The table below lists band gaps for 9 crystals with the cubic perovskite structure, calculated with G0W0@LDA in ABINIT. All calculations use structures relaxed previously with r2SCAN. The average atomic mass column is taken from the chemical formula, not computed.

```
crystal  band gap (eV)  mean atomic mass (u)
KMgF3             11.7                 24.08
CsCaF3            10.6                 46.00
KZnF3              7.8                 32.29
SrHfO3             5.8                 62.82
CaZrO3             5.2                 35.86
CaTlBr3            5.1                 96.83
CaSnO3             3.6                 41.36
AgNbO3             2.5                 49.75
CsSnBr3            1.2                 98.27
```

The largest band gap in the table belongs to KMgF3 (11.7 eV), the smallest to CsSnBr3 (1.2 eV). In most cases, the crystal with the higher mean atomic mass has the smaller band gap.

Compare SrHfO3 with CaSnO3: mean atomic mass 62.82 u against 41.36 u, so SrHfO3 has the higher mean atomic mass. Its band gap, 5.8 eV, is still larger than the 3.6 eV of CaSnO3. The 3 crystals that contain fluorine have a mean band gap of 10.0 eV, the rest a mean of 3.9 eV.